We calculated the effective electron mass, minimum direct gap and effective hole mass for 18 crystals of four elements with PBE+D3(BJ) in GPAW, and the results are listed below. A different method, PBE, was used earlier to relax the crystal structures. The mean atomic mass in the table is not a result of the calculations. It follows directly from the chemical formula.

```
crystal       structure  mean atomic mass (u)  electron mass (mₑ)  minimum direct gap (eV)  hole mass (mₑ)
AlGa3AsP3            Cm                 50.50               0.122                    1.348           0.210
AlGaIn2S6            R3                 51.87               0.089                    0.842           0.678
AlGaInP3           Imm2                 50.74               0.128                    1.408           0.228
Al2InAsP2          P3m1                 50.94               0.355                    0.938           0.220
MgZn2SeS2         I-4m2                 49.69               0.167                    1.884           0.405
Al6SbAs3P2           Cm                 47.53               0.176                    1.329           0.292
MgZn2CdSe4        P-42m                 72.92               0.108                    1.214           0.272
Cd6TeSe2S3         P31m                 88.02               0.079                    0.499           0.210
MgZnCdSe3          P3m1                 73.17               0.111                    1.044           0.294
AlCuAsBr     I2_12_12_1                 61.34               0.173                    1.141           0.739
LaLuAl2O6         I-42m                 46.38               0.754                    3.908           1.083
Al2Ga4As3P3          Cm                 54.21               0.095                    1.019           0.227
AlB2AsP2           P3m1                 30.91               0.382                    1.399           0.333
Zn2CdHgTe4           Cm                119.27               0.038                    0.344           0.117
Al5Sb2As2P           Cm                 55.92               0.364                    0.921           0.329
Cu3TeS3Cl           R3m                 56.23               0.357                    0.880           0.935
Ga3In3As2P4          Cm                 68.95               0.032                    0.314           0.083
AlGa5As3P3           Pm                 57.77               0.075                    1.004           0.164
```

The largest minimum direct gap belongs to LaLuAl2O6 (3.908 eV), and the smallest to Ga3In3As2P4 (0.314 eV). There is a tendency here: a larger minimum direct gap usually goes along with a lower mean atomic mass. The trend is not followed by MgZn2CdSe4 and AlGaIn2S6. The minimum direct gap of MgZn2CdSe4 is larger (1.214 eV, against 0.842 eV for AlGaIn2S6), while the mean atomic mass of MgZn2CdSe4, at 72.92 u, is higher than the 51.87 u of AlGaIn2S6. On average, the minimum direct gap is 0.574 eV for the 3 crystals that contain tellurium and 1.314 eV for the remaining ones.